The table lists the formation energy and entropy at 298 K of 8 crystals of space group Pm-3m, calculated with PBEsol in Quantum ESPRESSO.

| crystal | formation energy (eV/atom) | entropy at 298 K (J/(K·mol of atoms)) |
|---|---|---|
| Ti3AlN4 | -1.70 | 14.52 |
| Y3PbS4 | -1.66 | 34.97 |
| K4HCl3 | -1.54 | 38.89 |
| Hf4C3N | -1.31 | 20.02 |
| Sc4Sb3P | -1.04 | 33.53 |
| ZrNb3C4 | -0.71 | 16.71 |
| ZrIn3N4 | -0.25 | 25.33 |
| Mg3PbB | 0.18 | 33.47 |

Mg3PbB has the highest formation energy in the table (0.18 eV/atom), and Ti3AlN4 has the lowest formation energy (-1.70 eV/atom). Formation energy and entropy at 298 K show no systematic correlation here.